The surface energy and mean nearest-neighbour distance of films with (010) faces

Here are the surface energy and mean nearest-neighbour distance I calculated for 9 films with (010) faces, using MEAM as implemented in LAMMPS.

| crystal | crystal structure | film | surface energy (J/m²) | mean nearest-neighbour distance (Å) |
|---|---|---|---|---|
| Fe2Co(010) | Fmmm | 4.0 Å | 2.3 | 2.386 |
| Fe3Co2Ni(010) | Cmmm | 11.7 Å | 2.3 | 2.451 |
| FeCo(010) | P2_1/m | 9.9 Å | 2.2 | 2.407 |
| MnFe3(010) | Cmmm | 6.0 Å | 2.1 | 2.470 |
| FeNi(010) | Cmmm | 10.8 Å | 2.1 | 2.472 |
| MnFeCo2(010) | Imm2 | 4.0 Å | 2.0 | 2.401 |
| TiAl2(010) | Cmmm | 6.1 Å | 1.9 | 2.849 |
| Ni2Pd(010) | Immm | 8.8 Å | 1.8 | 2.536 |
| NiCu5(010) | C2/m | 15.1 Å | 1.4 | 2.501 |

If you separate out the 6 crystals that contain iron, their mean surface energy is 2.2 J/m², against 1.7 J/m² for the remaining ones. The mean nearest-neighbour distance tends to move opposite to the surface energy, in the sense that crystals whose surface energy is higher mostly have a smaller mean nearest-neighbour distance. An example that does not follow the pattern is Fe3Co2Ni(010), whose surface energy of 2.3 J/m² exceeds the 2.0 J/m² of MnFeCo2(010), while the mean nearest-neighbour distance of Fe3Co2Ni(010) (2.451 Å) is larger than that of MnFeCo2(010) (2.401 Å).